Formation energy and shear modulus of crystals that contain gallium

The table lists the formation energy and shear modulus of 14 crystals that contain gallium, calculated with PET-OMat-S in UPET. Unlike the other columns, the mean atomic mass was obtained from the formula alone.

| crystal | formation energy (eV/atom) | shear modulus (GPa) | mean atomic mass (u) |
|---|---|---|---|
| ScAl3GaInN6 (Cm) | −1.0433 | 81.40 | 32.9 |
| GaBP2 (P3m1) | −0.1387 | 74.24 | 35.6 |
| YScGaN3 (Cmmm) | −1.1314 | 108.64 | 40.9 |
| GaFe4S8 (F-43m) | −0.4306 | 34.98 | 42.3 |
| AlGa2P3 (Imm2) | −0.4899 | 48.82 | 43.2 |
| GaIn4N5 (R3m) | −0.0292 | 60.37 | 59.9 |
| Al3GaSb3P (R3m) | −0.2090 | 30.93 | 68.4 |
| Ga4Ag4TeSeS6 (P1) | −0.4650 | 19.04 | 69.3 |
| Nb3Cr3Ga2 (R32) | −0.0240 | 61.00 | 71.8 |
| Al3GaInSb5 (Pm) | −0.1253 | 24.87 | 87.4 |
| Lu2Ga8Cu (P4/mmm) | −0.3722 | 32.97 | 88.3 |
| Ga3BiSbP (Imm2) | −0.0962 | 28.09 | 95.1 |
| Zr3Hf2Ga (P-6m2) | −0.1089 | 45.66 | 116.7 |
| Ga3InBBi5 (R3m) | 0.2911 | 16.34 | 138.0 |

The highest shear modulus was found for YScGaN3, at 108.64 GPa. The lowest shear modulus belonged to Ga3InBBi5, at 16.34 GPa. Crystals with a higher mean atomic mass mostly had a lower shear modulus. One exception was Zr3Hf2Ga: its mean atomic mass was higher than that of Ga4Ag4TeSeS6 (116.7 u against 69.3 u), yet its shear modulus was higher (45.66 GPa against 19.04 GPa). Another exception was found for Nb3Cr3Ga2 and GaFe4S8. The mean atomic mass of Nb3Cr3Ga2, 71.8 u, was higher than that of GaFe4S8, 42.3 u, but the shear modulus of Nb3Cr3Ga2, 61.00 GPa, was higher than that of GaFe4S8, 34.98 GPa. Averaged over the 3 crystals that contain nitrogen, the shear modulus was 83.47 GPa. For the remaining crystals the mean was 37.90 GPa.

Some of these crystals exist only on paper, and calculations of this kind did not establish whether all of them can be made.